**Computed density of states near the Fermi level and maximum atomic spin moment of selected films that contain iron**

The density of states near the Fermi level and maximum atomic spin moment of 8 films that contain iron were calculated with WC, using FLEUR, and are collected in the table. The crystal structures had been relaxed beforehand with PBE.

| crystal | crystal structure | film | DOS within 0.2 eV of the Fermi level (states/eV per atom) | max. spin moment of an atom (μB) |
|---|---|---|---|---|
| FeRu(110) | – | 8 Å, Ru at the surface | 1.31 | 2.490 |
| Fe3Pd(111) | Cu3Au type | 8.6 Å | 1.22 | 2.873 |
| Fe2Co(100) | Fmmm | 7.1 Å | 0.98 | 2.928 |
| Fe3Sn2Sb4(010) | – | 10 Å, Sn at the surface | 0.93 | 1.898 |
| FeNi3(111) | Cu3Au type | 8.2 Å | 0.86 | 2.948 |
| FeNi(101) | P4/mmm | 12.3 Å | 0.83 | 2.821 |
| FeSb2(010) | – | 10 Å, Sb at the surface | 0.80 | 1.989 |
| FeCo(110) | – | 8 Å, Fe at the surface | 0.70 | 2.884 |

Within the present data, the density of states near the Fermi level gives no clear indication of the maximum atomic spin moment. The smallest maximum atomic spin moment in the table is that of Fe3Sn2Sb4(010) (1.898 μB), and the largest maximum atomic spin moment is that of FeNi3(111) (2.948 μB).